### Table of density of states near the Fermi level, mean nearest-neighbour distance, formation energy and band gap for crystals of space group R3m that contain chlorine

Below are the density of states near the Fermi level, mean nearest-neighbour distance, formation energy and band gap of 6 crystals of space group R3m that contain chlorine. They were calculated, not measured. The method was PBEsol, and the program was SIESTA.

```json
[
  {"crystal": "Y2Ni3PCl", "DOS within 0.2 eV of the Fermi level (states/eV per atom)": 0.5, "mean nearest-neighbour distance (Å)": 2.372, "formation energy (eV/atom)": -0.68, "band gap (eV)": 0.0},
  {"crystal": "Y2Ni3AsCl", "DOS within 0.2 eV of the Fermi level (states/eV per atom)": 0.5, "mean nearest-neighbour distance (Å)": 2.449, "formation energy (eV/atom)": -0.63, "band gap (eV)": 0.0},
  {"crystal": "Y2Ni3SbCl", "DOS within 0.2 eV of the Fermi level (states/eV per atom)": 0.6, "mean nearest-neighbour distance (Å)": 2.465, "formation energy (eV/atom)": -0.56, "band gap (eV)": 0.0},
  {"crystal": "BaHfCCl", "DOS within 0.2 eV of the Fermi level (states/eV per atom)": 0.3, "mean nearest-neighbour distance (Å)": 2.511, "formation energy (eV/atom)": -1.04, "band gap (eV)": 0.0},
  {"crystal": "LuScPCl", "DOS within 0.2 eV of the Fermi level (states/eV per atom)": 0.4, "mean nearest-neighbour distance (Å)": 2.625, "formation energy (eV/atom)": -1.58, "band gap (eV)": 0.0},
  {"crystal": "Cd2BiCl", "DOS within 0.2 eV of the Fermi level (states/eV per atom)": 0.2, "mean nearest-neighbour distance (Å)": 2.801, "formation energy (eV/atom)": -0.15, "band gap (eV)": 0.0}
]
```

No crystal in the table exceeds the mean nearest-neighbour distance of Cd2BiCl, which is 2.801 Å. None falls below that of Y2Ni3PCl, which is 2.372 Å. Where the density of states near the Fermi level is higher, the mean nearest-neighbour distance is mostly smaller. An exception appears with Y2Ni3SbCl and Y2Ni3PCl. With 0.6 states/eV per atom, Y2Ni3SbCl has the higher density of states near the Fermi level, while Y2Ni3PCl has 0.5 states/eV per atom. The mean nearest-neighbour distance of Y2Ni3SbCl, 2.465 Å, is larger than the 2.372 Å of Y2Ni3PCl. The mean nearest-neighbour distance increases at every step of the series Y2Ni3PCl 2.372 Å, Y2Ni3AsCl 2.449 Å, Y2Ni3SbCl 2.465 Å. Only one element is replaced, each time by the next one down its group.